Using CP2K with LDA, maximum zone-centre phonon frequency without LO shift, elastic constant C11 and elastic constant C44 were computed for 11 crystals that contain gallium, and these values make up the table below.

| crystal | structure | max. phonon at Γ, no LO shift (cm⁻¹) | C11 (GPa) | C44 (GPa) |
|---|---|---|---|---|
| GaInS2 | P-6m2 | 343.5 | 99.6 | 10.46 |
| GaS | P6_3/mmc | 368.6 | 125.7 | 10.65 |
| Ga4TeSeS2 | P3m1 | 331.1 | 103.0 | 11.03 |
| GaN | P-6m2 | 743.1 | 432.0 | 17.76 |
| GaInSe2 | P4/mmm | 168.5 | 102.5 | 20.24 |
| GaIn2Sb3 | P3m1 | 210.1 | 85.1 | 22.43 |
| Al3GaBiAs3 | R3m | 370.1 | 116.7 | 31.78 |
| GaSb | zinc blende | 229.5 | 88.2 | 43.34 |
| GaAlAs2 | P-4m2 | 376.4 | 141.3 | 56.39 |
| GaN | zinc blende | 552.7 | 284.8 | 156.90 |
| ScGaN2 | P4/mmm | 568.2 | 450.9 | 158.29 |

Of all entries, GaN (P-6m2) shows the highest maximum zone-centre phonon frequency without LO shift (743.1 cm⁻¹), while GaInSe2 shows the lowest (168.5 cm⁻¹). If the rows are compared pairwise, the one with the higher elastic constant C11 usually also has the higher maximum zone-centre phonon frequency without LO shift. GaInSe2 runs against this trend. Its elastic constant C11 is higher than that of GaSb (102.5 GPa against 88.2 GPa), yet its maximum zone-centre phonon frequency without LO shift is lower (168.5 cm⁻¹ against 229.5 cm⁻¹). The 3 crystals that contain nitrogen have a mean maximum zone-centre phonon frequency without LO shift of 621.3 cm⁻¹. The others average 299.7 cm⁻¹.